The ionisation energy and electron affinity of single layers that contain tellurium

The following table gives calculated ionisation energy and electron affinity for 9 single layers that contain tellurium. The calculations used PBEsol as implemented in Quantum ESPRESSO. The geometries used here come from an earlier relaxation with PBE.

| crystal | ionisation energy (eV) | electron affinity (eV) |
|---|---|---|
| TiSnTeSe2S | 5.6 | 5.577 |
| ZrHfTe2Se2 | 5.1 | 5.057 |
| Hf3TeSe5 | 5.2 | 4.944 |
| BiSbTe3 | 5.2 | 4.556 |
| In2TeS | 5.7 | 4.451 |
| InCuTe2 | 4.7 | 4.102 |
| MoTe2 | 4.9 | 3.832 |
| WMoTe4 | 4.9 | 3.797 |
| GeTe | 4.3 | 3.481 |

The electron affinity is largest for TiSnTeSe2S, with 5.577 eV, and smallest for GeTe, with 3.481 eV. A higher ionisation energy tends to go with a larger electron affinity, although not in every case. One departure from the trend concerns In2TeS and ZrHfTe2Se2. The ionisation energy is 5.7 eV for In2TeS and 5.1 eV for ZrHfTe2Se2, while the electron affinity is 4.451 eV and 5.057 eV respectively, so the electron affinity of In2TeS is smaller. The 3 crystals that contain selenium have a mean electron affinity of 5.193 eV. For the others, the mean is 4.037 eV.